# Band gap and minimum optical phonon frequency of crystals that contain lead

The table below holds the band gap and minimum optical phonon frequency for 15 crystals that contain lead. All values are computed with PBE in VASP 6.6.1.

```
crystal             band gap (eV)  min. optical phonon at Γ (cm⁻¹)
YPbPSe (P4/mmm)               0.0                            35.45
Ba2SnPbO6 (P4/mmm)            0.0                            71.69
CaPbSe2 (P4/mmm)              0.8                            48.06
Si3Ge4Pb (Amm2)               0.0                            22.59
InPb2BiO6 (Fm-3m)             0.0                          −217.22
Pb2SbI (P4/mmm)               0.0                           −49.81
SnPbO3 (P4mm)                 0.9                           −62.99
YTaPb2O6 (Amm2)               2.8                            45.62
YTaPb2O6 (P4/mmm)             1.7                          −247.76
Pb5TeS4 (R-3m)                0.5                            19.80
ZnPbCl6 (R-3)                 0.8                            51.92
ZnPbS2 (R-3m)                 0.2                           −53.74
InPt5Pb (P4/mmm)              0.0                            59.44
Si2Pb (I-4m2)                 0.0                            39.71
CdPbH4 (P4/mmm)               0.0                          −500.35
```

The minimum optical phonon frequency ranges from −500.35 cm⁻¹ for CdPbH4 up to 71.69 cm⁻¹ for Ba2SnPbO6. The band gap and the minimum optical phonon frequency do not follow each other in any clear way here. If a phonon frequency below is negative, read it as imaginary. The structure is then not stable in this form. I should point out that these calculations say nothing about whether every crystal listed can actually be made. Some are known only on paper.